Computed shear modulus, effective hole mass and maximum zone-centre phonon frequency without LO shift of selected crystals of four elements

The following table summarises shear modulus, effective hole mass and maximum zone-centre phonon frequency without LO shift for 11 crystals of four elements. The values were computed in the unnamed plane-wave code at the PBEsol level.

| crystal | shear modulus (GPa) | hole mass (mₑ) | max. phonon at Γ, no LO shift (cm⁻¹) |
|---|---|---|---|
| ScZrTaO6 (P4_2nm) | 96.4 | 2.05 | 816.68 |
| AlInB2P4 (Amm2) | 63.5 | 0.26 | 656.74 |
| BeAl2SiP4 (I-42m) | 54.8 | 0.33 | 550.32 |
| SrMnTeO6 (P312) | 50.5 | 3.69 | 671.67 |
| Al3Ga5As4P4 (Cm) | 45.5 | 0.19 | 422.51 |
| Sc2Ge2Te4Se (Cm) | 29.0 | 0.15 | 229.04 |
| Na3Y3Se5S (Cm) | 27.2 | 0.44 | 240.91 |
| MgZnCd2S4 (Pm) | 20.0 | 0.46 | 333.96 |
| ZnCd5SeS5 (P31m) | 18.9 | 0.32 | 298.91 |
| Mg2Zn2TeSe3 (R3m) | 18.8 | 0.38 | 332.52 |
| LiIn2AgS4 (I-4) | 16.1 | 0.45 | 361.21 |

Crystals with a higher shear modulus tend to have a higher maximum zone-centre phonon frequency without LO shift as well, though not without exceptions. The tendency does not hold for Sc2Ge2Te4Se compared with LiIn2AgS4. With shear modulus values of 29.0 GPa and 16.1 GPa, their maximum zone-centre phonon frequencies without LO shift are 229.04 cm⁻¹ and 361.21 cm⁻¹, so the maximum zone-centre phonon frequency without LO shift of Sc2Ge2Te4Se is lower.